For each of 14 point defects in crystals that contain germanium, the table gives the change in volume per atom, distance to the site's neighbours and density of states near the Fermi level as calculated with PBE in GPAW 26.7.0.

| crystal | crystal structure | defect | change in volume (%) | mean distance to neighbours (Å) | DOS within 0.4 eV of the Fermi level (states/eV per atom) |
|---|---|---|---|---|---|
| PdGe | Pnma | 25% Si | -2.15 | 2.6391 | 0.29 |
| Si2GeC | P3m1 | 12.5% B | 1.03 | 2.0617 | 0.12 |
| TiSiGe | Imm2 | 11.1% Al | 0.18 | 2.7921 | 0.57 |
| GeSn | P4/nmm | As-doped, cell of 32 atoms | -1.61 | 2.9937 | 0.54 |
| LaIrGe3 | I4mm | 16.7% Ga | -0.04 | 2.6244 | 0.33 |
| Pt3IrSi3Ge | Pm | 16.7% Ga | 1.61 | 2.7289 | 0.29 |
| Si2GeSn | P3m1 | Bi-doped, cell of 32 atoms | 1.03 | 2.7636 | 0.13 |
| Si3Ge4Sn3C2 | Pmm2 | 25% As | 0.96 | 2.5696 | 0.30 |
| HgGeN2 | P3m1 | 25% Li | -5.64 | 2.0650 | 0.25 |
| Nb5Ge3 | I4/mcm | 16.7% Bi | 4.42 | 2.8318 | 0.53 |
| WSiGe | Cmcm | Sn-doped, cell of 36 atoms | 1.81 | 2.7777 | 0.22 |
| BaAlGe | P-6m2 | Sn-doped, +2.25% biaxial strain in the (0001) plane, cell of 24 atoms | 0.14 | 2.7388 | 0.53 |
| Hf4Co7Ge6 | Im-3m | 25% Zr | 0.27 | 2.8076 | 0.50 |
| Ge | R-3 | Si-doped, cell of 32 atoms | -0.60 | 2.4722 | 0.16 |

No crystal in the table exceeds TiSiGe with 11.1% Al in density of states near the Fermi level (0.57 states/eV per atom), and none falls below Si2GeC with 12.5% B (0.12 states/eV per atom). A higher density of states near the Fermi level mostly goes with a larger distance to the site's neighbours in these crystals. An exception is LaIrGe3 with 16.7% Ga: its density of states near the Fermi level is higher than that of Sn-doped WSiGe (0.33 states/eV per atom against 0.22 states/eV per atom), yet its distance to the site's neighbours is smaller (2.6244 Å against 2.7777 Å).